Calculations with PBE in GPAW gave the minimum direct gap and ionisation energy of 12 films with (11-20) faces that contain sulfur, which are listed in the table. The structures used here had first been relaxed with PBEsol.

| crystal | crystal structure | film | minimum direct gap (eV) | ionisation energy (eV) |
|---|---|---|---|---|
| Zn5Si5C5S3O2(11-20) | – | 8 Å, O at the surface | 0.54 | 4.494 |
| In2CS(11-20) | R3m | 5.7 Å | 0.47 | 4.734 |
| NaBiS2(11-20) | – | 8 Å, Bi at the surface | 1.97 | 4.748 |
| CdHgTeS(11-20) | P3m1 | 4.4 Å | 1.86 | 5.542 |
| Mg3TeSeS(11-20) | P3m1 | 10.6 Å | 2.21 | 5.553 |
| CdHgSeS(11-20) | R3m | 8.5 Å | 1.08 | 5.612 |
| InAgTeS(11-20) | R3m | 4.0 Å | 2.70 | 5.788 |
| Mg4TeSeS2(11-20) | P3m1 | 6.3 Å | 2.61 | 5.806 |
| ZnHgSeS(11-20) | P3m1 | 4.0 Å | 2.31 | 5.836 |
| BeCdSeS(11-20) | R3m | 5.8 Å | 2.30 | 5.998 |
| ZnS(11-20) | wurtzite | 5.7 Å | 2.89 | 6.247 |
| MgCdSeS(11-20) | P3m1 | 4.2 Å | 2.95 | 6.395 |

In most pairs of crystals, the one with the higher ionisation energy also had the larger minimum direct gap. BeCdSeS(11-20) and InAgTeS(11-20) did not fit this. The ionisation energy of BeCdSeS(11-20) was higher (5.998 eV against 5.788 eV), but its minimum direct gap, 2.30 eV, was smaller than the 2.70 eV of InAgTeS(11-20). Of all entries, MgCdSeS(11-20) had the largest minimum direct gap, at 2.95 eV, and In2CS(11-20) the smallest, at 0.47 eV.